# Table of volume per atom, formation energy and density for crystals of three elements

This table gathers calculated volume per atom, formation energy and density for 10 crystals of three elements. The calculations were done in VASP with MS2. Note for the mean atomic mass: it comes from the formula alone, not from the calculations.

| crystal | volume per atom (Å³) | formation energy (eV/atom) | mean atomic mass (u) | density (g/cm³) |
|---|---|---|---|---|
| TaInO4 (P2/c) | 12.12 | -2.4966 | 60.0 | 8.2 |
| Mg2ZnN2 (P-3m1) | 11.18 | -0.3118 | 28.4 | 4.2 |
| As2SeO2 (I4/mmm) | 13.97 | -0.5572 | 52.2 | 6.2 |
| AgBiTe2 (R-3m) | 28.13 | -0.1398 | 143.0 | 8.4 |
| ZrSiC2 (Pmm2) | 12.42 | 0.4533 | 35.8 | 4.8 |
| In4AsP3 (P-43m) | 26.35 | -0.2140 | 78.4 | 4.9 |
| TaW2Mo (P4/mmm) | 15.95 | -0.0730 | 161.1 | 16.8 |
| Pt3Ru3W2 (P-6m2) | 14.22 | -0.2032 | 157.0 | 18.3 |
| BeAlNi2 (Heusler) | 10.27 | -0.4922 | 38.3 | 6.2 |
| TiTaRu2 (P4/mmm) | 14.83 | -0.5688 | 107.7 | 12.1 |

Of the crystals in the table, AgBiTe2 has the largest volume per atom, at 28.13 Å³, and BeAlNi2 has the smallest volume per atom, at 10.27 Å³. The volume per atom and the mean atomic mass mostly rise together here. Not every pair fits. In4AsP3 has a volume per atom of 26.35 Å³ and Pt3Ru3W2 one of 14.22 Å³, so the volume per atom of In4AsP3 is larger, but the mean atomic mass of In4AsP3 is lower: 78.4 u, compared with 157.0 u for Pt3Ru3W2. The tendency does not hold for AgBiTe2 and TaW2Mo either. The volume per atom is larger for AgBiTe2 (28.13 Å³) than for TaW2Mo (15.95 Å³), but the mean atomic mass of AgBiTe2 is lower, 143.0 u as opposed to 161.1 u. A similar volume per atom does not mean a similar mean atomic mass: As2SeO2 has 13.97 Å³ and Pt3Ru3W2 has 14.22 Å³, but their mean atomic masses are 52.2 u and 157.0 u.